### A table of band gaps for crystals of four elements

The values in the following table, the band gaps of 14 crystals of four elements, were obtained from HSEsol calculations in the unnamed code. The geometries were taken from an earlier relaxation with PBE, a method different from the one used here. The column with the mean atomic mass comes from the formula of each crystal, not from the calculations.

```
crystal      structure  mean atomic mass (u)  band gap (eV)
Ba2SrHf3O9        Cmmm                  69.4          5.077
Hf2TiVN4          P2/m                  64.0          0.000
AlInAsP            R3m                  61.9          1.742
Ca2TaTlO6       P4/mmm                  56.1          1.042
Ca2LuTaO6       P4/mmm                  53.2          2.404
Ba2SrZr3O9        Cmmm                  52.0          4.617
CsLiCdF4        P4/mmm                  46.9          4.896
La2AlFeO6       P4/mmm                  45.7          0.000
Ba2SrTi3O9        Cmmm                  43.3          3.139
Zr2HfSiO8         Pmm2                  43.1          3.024
HfSi2SnO8         Cmmm                  40.1          4.273
Mg2ZnCdO4           Cm                  36.3          2.771
Sc2Fe2N3Cl3      P-6m2                  35.0          0.000
NaFeAsO4          Pnma                  31.1          2.168
```

Going down the group in the series Ba2SrTi3O9 3.139 eV, Ba2SrZr3O9 4.617 eV, Ba2SrHf3O9 5.077 eV, the band gap increases steadily. In this table, the mean atomic mass and the band gap show no clear relation to each other. If we separate the 3 crystals that contain iron from the rest, their mean band gap is 0.723 eV, compared with 2.999 eV for the rest. The calculations treat all candidates alike, but they do not show whether each can be made, and some of these crystals are purely hypothetical.